### Calculated entropy at 298 K and volume per atom for a set of crystals that contain copper

Using PBEsol within VASP 6.6.1, we calculated the entropy at 298 K and volume per atom of 8 crystals that contain copper. The results are collected in the table. The mean atomic mass listed in the table is derived from the composition rather than from the calculations.

| crystal | mean atomic mass (u) | entropy at 298 K (J/(K·mol of atoms)) | volume per atom (Å³) |
|---|---|---|---|
| Ga2InCu3O6 (C2/m) | 45.07 | 22.19 | 11.8 |
| AlGa2Cu3O6 (C2/m) | 37.76 | 19.41 | 10.6 |
| Zn2BeCu3 (P-3m1) | 55.07 | 32.97 | 11.5 |
| NiCu2Hg (P4/mmm) | 96.59 | 36.76 | 13.2 |
| Cu6AuPd (Fm-3m) | 85.58 | 34.16 | 12.5 |
| Cu4IBr3 (P-43m) | 77.60 | 44.20 | 22.9 |
| Al2CuRh (P4/mmm) | 55.10 | 28.30 | 13.0 |
| Al2CuAg (R3m) | 56.34 | 33.01 | 15.0 |

In general, the entropy at 298 K is higher where the mean atomic mass is higher, although the relation is not strict. A counterexample is given by NiCu2Hg and Cu4IBr3. With a mean atomic mass of 96.59 u, NiCu2Hg exceeds Cu4IBr3 (77.60 u) in this respect, but its entropy at 298 K, 36.76 J/(K·mol of atoms), is lower than the 44.20 J/(K·mol of atoms) found for Cu4IBr3. The 3 crystals that contain aluminium have a mean entropy at 298 K of 26.91 J/(K·mol of atoms), compared with 34.06 J/(K·mol of atoms) for the remaining entries. Of all entries, Cu4IBr3 shows the highest entropy at 298 K, 44.20 J/(K·mol of atoms), whereas the entropy at 298 K of AlGa2Cu3O6, 19.41 J/(K·mol of atoms), is the lowest.